### Crystals of four elements: minimum optical phonon frequency and mean nearest-neighbour distance

The table lists the minimum optical phonon frequency and mean nearest-neighbour distance of 16 crystals of four elements, calculated with PET-MAD-S 1.6 in UPET.

| crystal | min. optical phonon at Γ (cm⁻¹) | mean nearest-neighbour distance (Å) |
|---|---|---|
| CaZrSi2Sb2 (Imm2) | -72.6 | 2.7439 |
| Al3In4BN8 (Cm) | -404.5 | 1.8801 |
| CsLuTeSe (Pmm2) | 25.2 | 2.9455 |
| ScGa6InN8 (P-42m) | 126.1 | 1.9804 |
| Sn2INF4 (Pmmm) | -312.6 | 2.1977 |
| AlGaIn2S4 (I-42m) | -54.7 | 2.4656 |
| Rb2Mg2BiSb (P4mm) | 59.8 | 3.2207 |
| Ti2V2WC5 (R3m) | 74.1 | 2.1238 |
| YAl2InN4 (I-4m2) | -300.3 | 2.0363 |
| AlGaAsP3 (Imm2) | -53.0 | 2.3908 |
| KYPt2P2 (Pmm2) | 63.0 | 2.5981 |
| Al3Ga2As2P3 (Imm2) | 80.3 | 2.3835 |
| Li2PbBiP (P4mm) | 34.6 | 2.6818 |
| AgAuPd2Sn2 (P-3m1) | 32.0 | 2.7666 |
| Si2GeSnO8 (C2/m) | 161.1 | 1.8196 |
| Na2ScAgF6 (Fm-3m) | -140.0 | 2.2413 |

Si2GeSnO8 has the highest minimum optical phonon frequency, 161.1 cm⁻¹, while Al3In4BN8 has the lowest, -404.5 cm⁻¹. Sorting the crystals by minimum optical phonon frequency reveals no clear pattern in the mean nearest-neighbour distance. The mean minimum optical phonon frequency is -222.8 cm⁻¹ for the 4 crystals that contain nitrogen and 17.5 cm⁻¹ for the others. In this table, a negative phonon frequency stands for an imaginary one and indicates that the structure is unstable as given.